For each of 12 point defects in crystals that contain titanium, the table records the density of states near the Fermi level and substitution energy as calculated with PBE in VASP 6.6.1.

```
crystal     crystal structure                            defect  DOS within 0.4 eV of the Fermi level (states/eV per atom)  substitution energy (eV)
ZrTiN2                 P4/mmm         B-doped, cell of 32 atoms                                                        0.4                      2.49
TiSe2                       –  V-doped, sheet, cell of 36 atoms                                                        0.3                      1.46
TiPt                     Pmma        Co-doped, cell of 32 atoms                                                        1.0                      1.31
Ti2Ga                P6_3/mmc        Zn-doped, cell of 36 atoms                                                        1.1                      0.91
HfTiC2                   R-3m         P-doped, cell of 28 atoms                                                        0.2                      0.46
TiTaNbC3                 P3m1        Zr-doped, cell of 24 atoms                                                        0.3                      0.20
Ti3Pd5                 P4/mmm        Au-doped, cell of 32 atoms                                                        0.8                      0.11
TiNbCo4                 F-43m        Ni-doped, cell of 24 atoms                                                        1.5                     −0.03
Y3Ti3Al2C2               P4mm        In-doped, cell of 30 atoms                                                        0.7                     −0.18
Ti2CdPb                  Pmmm        In-doped, cell of 32 atoms                                                        0.9                     −0.25
TiTaAl4                  Amm2        Sc-doped, cell of 36 atoms                                                        0.4                     −0.69
TiTaSi4                  C2/m        Ni-doped, cell of 36 atoms                                                        0.3                     −1.47
```

Across the table, the substitution energy does not follow the density of states near the Fermi level in any evident way. The energies given are for neutral defects, with atoms added or removed by exchange with the pure elements.